### Data for crystals that contain sodium: calculated density, mean nearest-neighbour distance and band gap

This table collects calculated density, mean nearest-neighbour distance and band gap for 12 crystals that contain sodium. The method throughout is r2SCAN+rVV10, and the program is VASP.

```
crystal               density (g/cm³)  mean nearest-neighbour distance (Å)  band gap (eV)
Na3SbO4 (P-43n)                   3.6                                 2.05           2.95
K2NaRhF6 (Fm-3m)                  3.7                                 2.18           2.62
NaYSn2O6 (P4/mmm)                 5.8                                 2.15           2.50
NaN3 (R-3m)                       1.9                                 1.50           4.37
NaCNO (R3m)                       2.0                                 1.50           4.94
NaLiTa2O6 (Amm2)                  6.6                                 1.98           3.04
Na2Te (antifluorite)              3.0                                 3.14           2.63
NaTl2RhF6 (Fm-3m)                 7.2                                 2.21           2.36
NaBiS2 (I4_1/amd)                 5.4                                 2.81           1.02
NaCrO2 (C2/m)                     4.4                                 2.09           2.59
NaCuBr2 (R-3m)                    4.7                                 2.75           1.83
NaF (zinc blende)                 2.2                                 2.18           6.23
```

The density and the band gap tend to run in opposite directions here. Where the density is higher, the band gap is mostly smaller. NaLiTa2O6 and NaCrO2 show an exception. The density is higher for NaLiTa2O6 (6.6 g/cm³, against 4.4 g/cm³ for NaCrO2), yet the band gap of NaLiTa2O6 is larger: 3.04 eV against 2.59 eV. Among these crystals the band gap is largest for NaF and smallest for NaBiS2, with values of 6.23 eV and 1.02 eV.